The table below lists the density of states near the Fermi level, change in volume per atom and distance to the site's neighbours of 7 aluminium-doped crystals, all calculated with HISS in the unnamed code.

```
crystal     crystal structure                      defect  DOS within 0.4 eV of the Fermi level (states/eV per atom)  change in volume (%)  mean distance to neighbours (Å)
Nb                        bcc  Al-doped, cell of 32 atoms                                                       1.04                −0.517                           2.8548
Nb3In                   Pm-3n  Al-doped, cell of 32 atoms                                                       0.99                −0.752                           2.8670
Ti10Si3Ge3              P-62m  Al-doped, cell of 32 atoms                                                       0.39                 0.809                           2.7443
Ti5Si3               P6_3/mcm  Al-doped, cell of 48 atoms                                                       0.38                 0.551                           2.7236
W2B                    I4/mcm  Al-doped, cell of 24 atoms                                                       0.37                 2.875                           2.4451
YSi2                 I4_1/amd  Al-doped, cell of 30 atoms                                                       0.35                 0.725                           2.3847
W                         bcc  Al-doped, cell of 32 atoms                                                       0.26                −0.280                           2.7575
```

The distance to the site's neighbours ranges from 2.3847 Å for Al-doped YSi2 up to 2.8670 Å for Al-doped Nb3In. On the whole, the change in volume per atom runs against the distance to the site's neighbours: where the distance to the site's neighbours is larger, the change in volume per atom tends to be smaller. The tendency does not hold for Al-doped Ti10Si3Ge3 and Al-doped Ti5Si3. Although the distance to the site's neighbours of Al-doped Ti10Si3Ge3 is larger (2.7443 Å against 2.7236 Å), its change in volume per atom is larger than that of Al-doped Ti5Si3 (0.809 % against 0.551 %).